Volume per atom, estimated Vickers hardness and band gap of crystals that contain silicon

I calculated the volume per atom, estimated Vickers hardness and band gap of 7 crystals that contain silicon with r2SCAN, using the unnamed code, and collected the results in the following table. No calculation was needed for the mean atomic mass, as it was obtained from the formula of each crystal.

| crystal | structure | volume per atom (Å³) | mean atomic mass (u) | estimated Vickers hardness (GPa) | band gap (eV) |
|---|---|---|---|---|---|
| Si7SnC8 | F-43m | 11.0 | 25.71 | 26.6 | 1.739 |
| SiC4 | R-3m | 7.6 | 15.23 | 42.8 | 1.317 |
| Si3Ge | C2/m | 20.7 | 39.22 | 10.0 | 0.680 |
| Si6GeSn | Cm | 22.0 | 44.98 | 8.9 | 0.601 |
| Si7Ge | Pm | 20.4 | 33.65 | 10.1 | 0.509 |
| Si7Sn | Pmm2 | 21.7 | 39.41 | 9.1 | 0.467 |
| SiSn | P2_1 | 24.2 | 73.40 | 6.3 | 0.353 |

The estimated Vickers hardness ranged from 6.3 GPa for SiSn to 42.8 GPa for SiC4. The order of the crystals by volume per atom was the exact reverse of their order by estimated Vickers hardness, without a single exception. Splitting the table into the 3 crystals that contain germanium and the rest gave a mean estimated Vickers hardness of 9.7 GPa for the first group and 21.2 GPa for the second.